### Computed volume per atom, density, band gap and lattice parameter c for crystals of space group C2

The volume per atom, density, band gap and lattice parameter c of 9 crystals of space group C2 are listed in the table below. All values were calculated with optB88-vdW in CP2K.

| crystal | volume per atom (Å³) | density (g/cm³) | band gap (eV) | c (Å) |
|---|---|---|---|---|
| SiO2 | 17.02 | 2.0 | 6.32 | 4.9180 |
| HfTiSi2Ge2 | 16.63 | 7.1 | 0.00 | 5.1301 |
| Al2Cu2SeS3 | 19.64 | 3.8 | 1.39 | 5.4283 |
| ZrTaSi2Ge2 | 16.83 | 7.8 | 0.00 | 5.1555 |
| Nb3AsP2 | 16.90 | 6.8 | 0.00 | 7.6041 |
| Al2Ag2SeS3 | 22.45 | 4.1 | 1.67 | 5.9120 |
| Al2Au2SeS3 | 21.86 | 5.9 | 1.42 | 5.7745 |
| TiNbSi2Ge2 | 15.83 | 6.0 | 0.00 | 5.0449 |
| ZrHfSi2Ge2 | 17.71 | 7.4 | 0.00 | 5.2540 |

A broad positive relation between volume per atom and band gap is seen: the crystals with a larger volume per atom mostly show a larger band gap. An exception to this tendency is provided by Al2Cu2SeS3 and SiO2: Al2Cu2SeS3 has the larger volume per atom of the two (19.64 Å³ against 17.02 Å³), yet its band gap (1.39 eV) is smaller than that of SiO2 (6.32 eV).